## Crystals that contain lanthanum: density and electronic permittivity

For 10 crystals that contain lanthanum, I computed the density and electronic permittivity with VASP 6.6.1 at the PBEsol level, and the results are collected in the following table.

```
crystal     structure  density (g/cm³)  electronic relative permittivity
La2SnPbO6         R-3              7.3                              5.20
La2AlGaO6      P4/mmm              7.0                              4.90
BaLaAlO4         I4mm              6.5                              4.61
SrLaGaO4         I4mm              6.5                              4.49
La2Se3          P-3m1              5.9                              8.49
LaScO3          P-3m1              5.7                              5.14
KLaZr2O6        Fm-3m              5.4                              5.11
LaYS3            P3m1              4.5                              7.45
KLaZnH6          P3m1              4.3                              6.92
Cs2NaLaBr6      Fm-3m              4.0                              3.10
```

Sorting the crystals by electronic permittivity does not bring their densities into any recognizable pattern. Averaged over the 6 crystals that contain oxygen, the density is 6.4 g/cm³. For the rest of the table, the mean is 4.7 g/cm³.